# Calculated volume per atom and formation energy of crystals that contain tungsten

Listed below are 13 crystals that contain tungsten with their volume per atom and formation energy, calculated in VASP at the PBEsol level.

| crystal | structure | volume per atom (Å³) | formation energy (eV/atom) |
|---|---|---|---|
| Nb3WO8 | C2/m | 11.5 | -2.470 |
| HfW2MoO8 | P2/m | 11.4 | -2.290 |
| NaTiAgWO6 | R3 | 11.3 | -2.141 |
| WGe2PbO8 | Cmm2 | 11.5 | -1.587 |
| ReWTeO9 | P3m1 | 13.6 | -1.501 |
| Ta3Nb4WC4 | P3m1 | 13.5 | -0.546 |
| TaW2Si3Ge3 | I4mm | 14.5 | -0.266 |
| Pd3W2MoSi3 | I4mm | 14.3 | -0.104 |
| TaW5 | Cmmm | 16.0 | -0.041 |
| CoPdW8Si2 | P422 | 14.5 | -0.041 |
| AlPtW6 | P-4m2 | 15.4 | -0.036 |
| WMo6 | C2/m | 15.4 | -0.006 |
| Co2Cu3IrWMo | Pm | 12.5 | 0.126 |

Crystals with a higher formation energy tend to have a larger volume per atom. Co2Cu3IrWMo and TaW2Si3Ge3 depart from this tendency. The formation energy of Co2Cu3IrWMo is higher (0.126 eV/atom against -0.266 eV/atom), but its volume per atom is smaller (12.5 Å³ against 14.5 Å³).

The calculations say nothing about whether every crystal here can be made. Some have so far existed only on paper.